We consider here 9 crystals that contain niobium, whose mean nearest-neighbour distance and density were computed with r2SCAN in VASP and are listed in the table that follows. The mean atomic mass is not a result of the calculations but follows directly from the chemical formula.

```
crystal     structure  mean nearest-neighbour distance (Å)  density (g/cm³)  mean atomic mass (u)
NbIrRu2O8        Imm2                               1.9724             7.79                  51.3
AgNbO3            R3c                               2.0000             6.73                  49.8
ZrHf2NbO8       P-42m                               2.0345             8.45                  55.8
BaCaScNbO6         R3                               2.1145             5.11                  41.1
Nb3VC2N2          R3m                               2.1699             7.56                  47.7
Ta3Nb5C8         P3m1                               2.2686             9.89                  69.0
NbWSi2         Pmc2_1                               2.5136             9.38                  83.2
Nb3W2            Fmmm                               2.7579            12.60                 129.3
Nb3In           Fm-3m                               2.9104             8.61                  98.4
```

The extremes of density are found in Nb3W2 (12.60 g/cm³) and BaCaScNbO6 (5.11 g/cm³). The mean atomic mass and the density broadly rise together: where the one is higher, the other is usually higher as well. The tendency does not hold for Nb3In and Ta3Nb5C8. Although the mean atomic mass of Nb3In is higher (98.4 u as against 69.0 u), its density of 8.61 g/cm³ is lower than the 9.89 g/cm³ of Ta3Nb5C8. Although its atoms are heavier, Nb3In is less dense than Ta3Nb5C8. This follows entirely from the volume per atom, which is 19.0 Å³ for Nb3In but only 11.6 Å³ for Ta3Nb5C8.